### Crystals with the rock-salt structure and their lattice parameter a and minimum direct gap

The table below holds 10 crystals with the rock-salt structure. Its columns give the lattice parameter a and minimum direct gap. The values come from calculations with AM05 in VASP.

```
crystal	a (Å)	minimum direct gap (eV)
SrS	6.0025	2.86
BaSe	6.5846	2.15
NaI	6.4895	3.65
AlN	4.0423	5.71
TlCl	6.4293	2.42
TlI	6.9989	2.08
MgO	4.2155	4.70
CaS	5.6589	3.06
TlF	5.5885	2.09
TlBr	6.6629	2.17
```

The lattice parameter a and the minimum direct gap tend to move in opposite directions. A larger lattice parameter a mostly comes with a smaller minimum direct gap. One exception is NaI against TlF. NaI has the larger lattice parameter a (6.4895 Å against 5.5885 Å). Yet its minimum direct gap is larger: 3.65 eV against 2.09 eV.